Overview of band gap and lattice parameter a in crystals of space group P-3m1 that contain arsenic

For 8 crystals of space group P-3m1 that contain arsenic, the band gap and lattice parameter a were calculated with PBE+D3(BJ) in Quantum ESPRESSO. The results are given below.

```
crystal,band gap (eV),a (Å)
AlB2As3,0.0,3.37
Cd2As2O5,0.0,3.27
AlBAs2,0.0,3.40
As2TeC2,0.0,3.17
CaCd2As2,0.3,4.39
CaZn2As2,0.5,4.13
CaBe2As2,0.6,3.83
Mg3As2,0.9,4.23
```

Ranked by lattice parameter a, the crystals largely follow the same ranking in band gap, but the match is not exact. The tendency does not hold for CaCd2As2 and CaBe2As2. Although CaCd2As2 has a larger lattice parameter a (4.39 Å against 3.83 Å), its band gap is smaller (0.3 eV against 0.6 eV).